## Calculated refractive index and elastic constant C33 for crystals of space group R-3m

We calculated refractive index and elastic constant C33 for 17 crystals of space group R-3m. All values come from PBEsol calculations carried out in VASP.

```
crystal    long-wavelength refractive index  C33 (GPa)
NaInO2                                 1.98     144.52
Ca2AuBrO2                              2.10     112.16
CuScO2                                 2.46     392.27
Ba2AuClO2                              1.95      62.97
Sr2PBr                                 2.39      46.90
NaYSe2                                 2.49      58.26
Ca2PCl                                 2.40      56.14
ZnSiN2                                 2.60     499.98
ScAl2InN4                              2.77     491.91
MgCN2                                  1.84     387.11
SrPbF4                                 1.68     111.17
NaScF4                                 1.55      85.99
RbLuTe2                                2.64      54.85
LiGaO2                                 1.93     210.82
RbLuF4                                 1.51      96.33
Mg3Zn2O5                               1.96     325.13
LiRhO2                                 2.73     163.80
```

- The highest elastic constant C33 in the table belongs to ZnSiN2 (499.98 GPa), the lowest to Sr2PBr (46.90 GPa).
- Within this set, there is no evident tendency linking refractive index with elastic constant C33.
- Separating the table into crystals that contain nitrogen and those that do not gives mean elastic constants C33 of 459.67 GPa for the 3 in the first group and 137.24 GPa for the rest.
- With refractive indices of 2.77 and 2.73, ScAl2InN4 and LiRhO2 are almost alike in this respect, but the elastic constant C33 is 491.91 GPa for ScAl2InN4 and 163.80 GPa for LiRhO2.